Results for crystals with the rutile structure: mean nearest-neighbour distance and lattice parameter c

For 14 crystals with the rutile structure, the mean nearest-neighbour distance and lattice parameter c were calculated with PET-OMat-S using UPET, and the results are given below. Values of mean atomic mass follow from each formula and are not outputs of the calculations.

| crystal | mean nearest-neighbour distance (Å) | mean atomic mass (u) | c (Å) |
|---|---|---|---|
| HfS2 | 2.512 | 81 | 3.694 |
| FeCl2 | 2.426 | 42 | 3.565 |
| LaH2 | 2.305 | 47 | 4.129 |
| CoGe2 | 2.303 | 68 | 3.132 |
| VS2 | 2.302 | 38 | 3.177 |
| CaH2 | 2.249 | 14 | 3.657 |
| Hf2N | 2.238 | 124 | 3.260 |
| PbO2 | 2.203 | 80 | 3.429 |
| SnO2 | 2.091 | 50 | 3.238 |
| Mo2N | 2.048 | 69 | 2.885 |
| Ru2N | 1.998 | 72 | 2.896 |
| GeO2 | 1.899 | 35 | 2.904 |
| SiO2 | 1.774 | 20 | 2.690 |
| CO2 | 1.469 | 15 | 2.157 |

Of all entries, LaH2 has the largest lattice parameter c, 4.129 Å, and CO2 the smallest, 2.157 Å. Where the lattice parameter c is larger, the mean nearest-neighbour distance is usually larger too.

PbO2 has a larger lattice parameter c than CoGe2 (3.429 Å against 3.132 Å), yet its mean nearest-neighbour distance is smaller: 2.203 Å against 2.303 Å. The 5 crystals that contain oxygen have a mean lattice parameter c of 2.884 Å, the others a mean of 3.377 Å.